Single layers that contain sulfur: electron affinity and ionisation energy

The table lists the electron affinity and ionisation energy of 15 single layers that contain sulfur. All values were calculated with PBE in GPAW 26.7.0. Relaxation of the structures was done earlier, with PBEsol.

```
crystal     electron affinity (eV)  ionisation energy (eV)
SbAsTe2S                     4.239                     4.7
BiSbTe2S                     4.324                     5.1
WSeS                         3.622                     5.3
Hf3TeSe2S3                   4.996                     5.5
MoSeS                        3.966                     5.6
W3MoS8                       3.912                     5.8
Pt2Se3S                      4.278                     5.8
HfS3                         4.823                     5.9
Hf2SeS3                      5.148                     5.9
ZrHfS6                       4.848                     5.9
Zr2HfS6                      5.323                     6.3
ZrHfS4                       5.251                     6.3
Zr4Se7S                      5.495                     6.4
ZrPtSn2S8                    5.335                     6.4
HfSn3S8                      5.781                     6.8
```

Crystals with a larger electron affinity mostly have a higher ionisation energy. One exception is BiSbTe2S. It has a larger electron affinity than W3MoS8 (4.324 eV against 3.912 eV), but a lower ionisation energy (5.1 eV against 5.8 eV).

The electron affinity ranges from 3.622 eV for WSeS to 5.781 eV for HfSn3S8. The 7 crystals that contain hafnium have a mean electron affinity of 5.167 eV. The others have a mean of 4.396 eV.